For 13 crystals that contain copper we have calculated the formation energy, density and mean nearest-neighbour distance with MS-PBEl, using VASP 6.6.1, and the results are collected in the following table. We should add that the mean atomic mass does not come from the calculations, since it is fixed by the chemical formula alone.

```
crystal           structure  mean atomic mass (u)  formation energy (eV/atom)  density (g/cm³)  mean nearest-neighbour distance (Å)
YCuO2              P6_3/mmc                    46                       -2.36             4.89                                1.947
Ni6Cu2C               Fm-3m                    55                        0.09             8.82                                2.009
LaCuO3     cubic perovskite                    50                       -1.96             7.22                                2.091
Sr2CuAuO4              C2/m                    62                       -1.54             6.64                                2.104
Cu3As                 Pm-3n                    66                        0.08             8.57                                2.413
Nb2CuSi2               Immm                    61                       -0.49             7.00                                2.454
CuPt4Ir                I422                   173                        0.30            19.24                                2.541
Al4CuIr                I422                    61                       -0.47             6.66                                2.551
AlCu4                  I4/m                    56                       -0.19             7.83                                2.559
Ga4CuIr                I422                    89                       -0.26             9.66                                2.574
TaAl6Cu              P4/mmm                    51                       -0.11             5.45                                2.761
CuAu3                  Pmm2                   164                       -0.01            17.13                                2.765
In7CuAu4              P-43m                   138                       -0.22            10.20                                2.777
```

In the table, CuPt4Ir has the highest formation energy and YCuO2 the lowest, with values of 0.30 eV/atom and -2.36 eV/atom respectively. The table suggests that the formation energy generally follows the density: crystals whose density is higher mostly have a formation energy that is higher too. The tendency does not hold for LaCuO3 and TaAl6Cu. With a higher density (7.22 g/cm³ against 5.45 g/cm³), LaCuO3 still has a lower formation energy (-1.96 eV/atom against -0.11 eV/atom). Another case of this kind is In7CuAu4 set beside Cu3As: the density of In7CuAu4 is higher (10.20 g/cm³ versus 8.57 g/cm³), whereas its formation energy is lower, -0.22 eV/atom against 0.08 eV/atom for Cu3As. For the 3 crystals that contain oxygen, the mean formation energy is -1.95 eV/atom, and for all the others it is -0.13 eV/atom. A similar density does not guarantee a similar formation energy. For Sr2CuAuO4 and Al4CuIr the density is 6.64 g/cm³ and 6.66 g/cm³, but the formation energy is -1.54 eV/atom and -0.47 eV/atom.